Table of densities of states near the Fermi level for crystals of three elements

None of the values in this table are measured. The densities of states near the Fermi level of these 10 crystals of three elements come from WC calculations carried out in FLEUR. Keep in mind that the structures were not relaxed with the same method: the relaxation was done with r2SCAN. The mean atomic mass follows from the formula of each crystal and was not calculated.

```
crystal                    DOS within 0.2 eV of the Fermi level (states/eV per atom)  mean atomic mass (u)
SrTaO3 (cubic perovskite)                                                      0.228                 63.31
Pt4SiGe3 (Pm)                                                                  0.254                128.29
InAg6Sn (P4/mmm)                                                               0.308                110.09
ZrHfN2 (R-3m)                                                                  0.319                 74.43
LaAl2Ge2 (P-3m1)                                                               0.379                 67.63
Nb5CN4 (R-3m)                                                                  0.419                 53.26
KTaSe3 (cubic perovskite)                                                      0.422                 91.39
Hg2TeS (P4/mmm)                                                                0.494                140.21
WMoC2 (R-3m)                                                                   0.575                 75.95
CoWSi (half-Heusler)                                                           1.411                 90.29
```

For this set of crystals, density of states near the Fermi level and mean atomic mass appear to be unrelated. Nb5CN4 and KTaSe3 have nearly the same density of states near the Fermi level, 0.419 states/eV per atom and 0.422 states/eV per atom, but clearly different mean atomic masses: 53.26 u and 91.39 u. The highest density of states near the Fermi level in the table belongs to CoWSi, at 1.411 states/eV per atom, and the lowest to SrTaO3, at 0.228 states/eV per atom.